Elastic constant C11 and effective electron mass in a set of crystals that contain carbon

Here we look at 18 crystals that contain carbon. Their elastic constant C11 and effective electron mass were calculated with PBEsol in VASP and are given in the table.

```
crystal   structure  C11 (GPa)  electron mass (mₑ)
Al2CS          P3m1     222.81                0.37
Na2PdC2       P-3m1      47.23                0.21
TaAlC2       P6_3mc     302.26                0.44
SrCN2          R-3m      86.06                0.58
GeCO4           I-4     119.02                0.62
SiC           P-6m2     475.17                0.38
Sc3C2Cl       P-3m1     252.19                0.31
RbSrCO3F      P-6m2      88.65                0.56
AlGaCO       P6_3mc     322.31                0.25
CuSeCN       P6_3mc      52.65                0.47
Hf2CN4        P-3m1     239.23                1.08
Si2GeC3      P6_3mc     463.97                0.44
Al2CO         I-42d     197.35                0.37
CdAgHCO3      P-6m2     111.01                0.36
Rb2PtC2       P-3m1      38.21                0.27
MnZnC2O6        R-3     234.08                1.64
SiC3          P-4m2     655.47                0.47
KAlC2O6         R-3     196.48                1.30
```

Knowing the elastic constant C11 of a crystal here tells us little about its effective electron mass. Not every crystal in this set is necessarily one that can be made. Calculations like these do not settle that question, and some of the entries exist only on paper.